# Calculated mean nearest-neighbour distance, electron affinity and band gap for films with (100) faces

The table lists the mean nearest-neighbour distance, electron affinity and band gap of 9 films with (100) faces, calculated with LDA in SIESTA 5.4.2.

| crystal | crystal structure | film | mean nearest-neighbour distance (Å) | electron affinity (eV) | band gap (eV) |
|---|---|---|---|---|---|
| MgF2(100) | rutile | 13.9 Å | 1.951 | 3.00 | 6.394 |
| HfO2(100) | P4_2/nmc | 7.0 Å | 1.989 | 2.35 | 3.638 |
| TiO2(100) | Pbcn | 6.9 Å | 1.830 | 5.45 | 2.547 |
| Ga2O3(100) | C2/m | 17.9 Å | 1.857 | 5.07 | 2.288 |
| ZnO(100) | P4_2/mnm | 8.3 Å | 1.875 | 4.44 | 1.442 |
| ZnHg2Te2Se(100) | Imm2 | 6.6 Å | 2.616 | 4.25 | 1.016 |
| GaInTe5(100) | I-4 | 7.9 Å | 2.673 | 4.30 | 0.939 |
| CaMnO3(100) | Pnma | 5.3 Å | 1.870 | 4.51 | 0.531 |
| Al2Ga2In2Sb3As3(100) | – | 8 Å, Sb at the surface | 2.511 | 4.03 | 0.424 |

For the electron affinity, the extremes are TiO2(100) at 5.45 eV and HfO2(100) at 2.35 eV. On the whole, the mean nearest-neighbour distance is smaller where the electron affinity is larger. The tendency does not hold for GaInTe5(100) and MgF2(100): GaInTe5(100) has the larger electron affinity, 4.30 eV against 3.00 eV, but a larger mean nearest-neighbour distance, 2.673 Å against 1.951 Å.